Substitution energy, distance to the site's neighbours, change in volume per atom and maximum gap near the Fermi level of point defects in crystals that contain strontium

The table lists the substitution energy, distance to the site's neighbours, change in volume per atom and maximum gap near the Fermi level of 11 point defects in crystals that contain strontium, calculated with PBEsol in VASP.

\begin{tabular}{lrrrrrr}
\hline
crystal & crystal structure & defect & substitution energy (eV) & mean distance to neighbours (Å) & change in volume (\%) & max. gap near the Fermi level (eV) \\
\hline
BaSr2Ti3O9 & P-3m1 & Hf-doped, cell of 30 atoms & -0.952 & 2.04 & 2.46 & 1.93 \\
Sr3V2O8 & R-3m & S-doped, cell of 52 atoms & 3.153 & 2.14 & 2.68 & 2.99 \\
BaSrTi2O6 & P4mm & F-doped, cell of 30 atoms & -0.597 & 2.14 & 0.22 & 1.87 \\
SrSnO3 & Imma & Bi-doped, cell of 30 atoms & 2.686 & 2.17 & 3.08 & 1.15 \\
SrBi2O6 & P-31m & N-doped, cell of 27 atoms & 4.529 & 2.20 & 0.74 & 1.02 \\
SrO & rock salt & Ca-doped, cell of 32 atoms & -0.257 & 2.49 & -1.18 & 3.16 \\
Sr2ZrHfO6 & I4/m & La-doped, cell of 30 atoms & 0.706 & 2.68 & 0.02 & 3.92 \\
BaSrBrN & R3m & O-doped, cell of 28 atoms & -3.296 & 2.71 & -1.41 & 1.38 \\
SrTiO3 & cubic perovskite & Mg-doped, cell of 35 atoms & 3.309 & 2.71 & -1.02 & 1.84 \\
BaSrZrGeO6 & F-43m & La-doped, cell of 40 atoms & 0.937 & 2.75 & -0.10 & 4.21 \\
Ba3SrNb2O9 & P-3m1 & Ca-doped, cell of 30 atoms & 0.898 & 2.88 & -1.11 & 2.89 \\
\hline
\end{tabular}

Among these crystals, the change in volume per atom is largest for Bi-doped SrSnO3 (3.08 %) and smallest for O-doped BaSrBrN (-1.41 %). As a tendency, the change in volume per atom and the distance to the site's neighbours move in opposite directions. La-doped BaSrZrGeO6 has a larger change in volume per atom than Ca-doped SrO, -0.10 % against -1.18 %. Its distance to the site's neighbours is nevertheless larger, 2.75 Å against 2.49 Å. The tendency likewise fails for Bi-doped SrSnO3 and Hf-doped BaSr2Ti3O9. With 3.08 %, Bi-doped SrSnO3 exceeds Hf-doped BaSr2Ti3O9 (2.46 %) in change in volume per atom, yet the distance to the site's neighbours of Bi-doped SrSnO3 (2.17 Å) is larger than that of Hf-doped BaSr2Ti3O9 (2.04 Å). Every defect carries no charge. The reference for exchanged atoms is the pure elements.